# Worked example on crystals of space group R32: shear modulus and elastic constant C44

In the table, 11 crystals of space group R32 appear with their shear modulus and elastic constant C44. Each value was calculated with PBEsol in the unnamed plane-wave code.

| crystal | shear modulus (GPa) | C44 (GPa) |
|---|---|---|
| Ta2VN3 | 248.45 | 252 |
| VW2N3 | 235.87 | 200 |
| PtRu5 | 184.62 | 150 |
| W5Mo3 | 127.02 | 167 |
| Ta3P2C | 108.21 | 152 |
| Nb3Al2W3 | 99.08 | 118 |
| MgSnO3 | 79.75 | 79 |
| GaInO3 | 74.94 | 68 |
| GaInS3 | 28.01 | 21 |
| Ti3Nb3Bi2 | 23.38 | 47 |
| GaInSe3 | 18.08 | 12 |

The shear modulus was highest for Ta2VN3 and lowest for GaInSe3, with values of 248.45 GPa and 18.08 GPa. Crystals with a higher elastic constant C44 mostly had a higher shear modulus as well, though the tendency was not strict. One exception was W5Mo3. Its elastic constant C44 of 167 GPa was higher than the 150 GPa of PtRu5, but its shear modulus of 127.02 GPa was lower than the 184.62 GPa of PtRu5.